# Table of bulk modulus, density and maximum zone-centre phonon frequency without LO shift for crystals that contain oxygen

Here are 10 crystals that contain oxygen with their bulk modulus, density and maximum zone-centre phonon frequency without LO shift, calculated with PET-OMat-S using UPET 0.3.1.

| crystal | structure | bulk modulus (GPa) | density (g/cm³) | max. phonon at Γ, no LO shift (cm⁻¹) |
|---|---|---|---|---|
| Cu2PbO3 | Cmmm | 99.2 | 7.536 | 547.1 |
| SrYFe2O5 | P4/mmm | 119.1 | 5.282 | 560.3 |
| Sr2MnFeO6 | Fm-3m | 123.2 | 5.326 | 613.5 |
| Ba2VSbO6 | P4/mmm | 134.8 | 6.420 | 580.0 |
| Sr2FeSO6 | Fm-3m | 136.0 | 5.289 | 701.6 |
| LuFeCoO4 | R3m | 150.5 | 6.758 | 638.6 |
| K2TaSbO6 | P4/mmm | 160.6 | 6.074 | 766.7 |
| K2OsMoO6 | P4/mmm | 174.4 | 6.226 | 648.1 |
| Sc2FeCoO6 | R3 | 175.8 | 4.687 | 622.8 |
| HfO2 | Pca2_1 | 205.6 | 10.358 | 718.4 |

Of all the crystals here, HfO2 has the highest bulk modulus (205.6 GPa) and Cu2PbO3 the lowest (99.2 GPa). There is a tendency for a higher maximum zone-centre phonon frequency without LO shift to come with a higher bulk modulus. Compare Sr2FeSO6 with Sc2FeCoO6. The maximum zone-centre phonon frequency without LO shift of Sr2FeSO6 is higher (701.6 cm⁻¹ against 622.8 cm⁻¹), and still its bulk modulus of 136.0 GPa is lower than that of Sc2FeCoO6, which is 175.8 GPa.

One caveat: calculations like these can't show that every crystal here can be made, and some exist only on paper.